Here we list maximum atomic spin moment and maximum gap near the Fermi level for 10 point defects in crystals that contain oxygen. The calculations used HSE06+D3(BJ) and were run in the unnamed plane-wave code. The crystal structures were relaxed with r2SCAN before these calculations.

| crystal | crystal structure | defect | max. spin moment of an atom (μB) | max. gap near the Fermi level (eV) |
|---|---|---|---|---|
| Ge2SnO6 | C2 | Bi-doped, cell of 36 atoms | 0.20 | 1.676 |
| NaTi2BiO6 | R3 | Bi vacancy, cell of 39 atoms | 0.22 | 1.835 |
| Zn3TeO6 | R3 | Zn vacancy (site 1 of 3), cell of 39 atoms | 0.34 | 2.093 |
| AlHO2 | Pa-3 | P-doped, cell of 32 atoms | 0.19 | 2.253 |
| ScInSi2O7 | C2 | Sc interstitial, cell of 34 atoms | 0.27 | 2.889 |
| Sr2ZnMoO6 | I4/m | Ta-doped, cell of 40 atoms | 0.13 | 3.145 |
| LuScSi2O7 | C2 | Si vacancy, cell of 32 atoms | 0.86 | 3.233 |
| NbAlO4 | Pbcn | Sn-doped, cell of 48 atoms | 0.43 | 3.322 |
| Na2SO4 | Fddd | N-doped, cell of 28 atoms | 0.46 | 3.355 |
| Th2SiGeO8 | I-4m2 | In-doped, cell of 48 atoms | 0.06 | 5.736 |

The largest maximum gap near the Fermi level belongs to In-doped Th2SiGeO8 (5.736 eV). The smallest maximum gap near the Fermi level belongs to Bi-doped Ge2SnO6 (1.676 eV). In this table, the maximum atomic spin moment says little about the maximum gap near the Fermi level. For the 3 crystals that contain silicon, the maximum gap near the Fermi level averages 3.953 eV. For the remaining crystals it averages 2.526 eV.